**Calculated Debye temperature, estimated Vickers hardness and band gap for crystals of space group Cm**

This table holds calculated values of Debye temperature, estimated Vickers hardness and band gap for 10 crystals of space group Cm. The calculations used PBEsol and were run in the unnamed code.

| crystal | elastic Debye temperature (K) | estimated Vickers hardness (GPa) | band gap (eV) |
|---|---|---|---|
| AlGaInN3 | 564 | 13 | 1.3 |
| Si8SnC3 | 667 | 13 | 0.3 |
| Al2GaAsP2 | 437 | 7 | 1.3 |
| Al2BSb2As | 352 | 6 | 0.3 |
| Al6SbAsP4 | 436 | 6 | 1.0 |
| Al4SbAs3 | 343 | 5 | 1.0 |
| Al2GaInSbAs3 | 296 | 5 | 0.5 |
| Al2Ga2Sb3As | 284 | 5 | 0.3 |
| In4SbP3 | 259 | 4 | 0.0 |
| GaIn4Sb3As2 | 218 | 4 | 0.0 |

The table shows a tendency for the estimated Vickers hardness to rise along with the Debye temperature.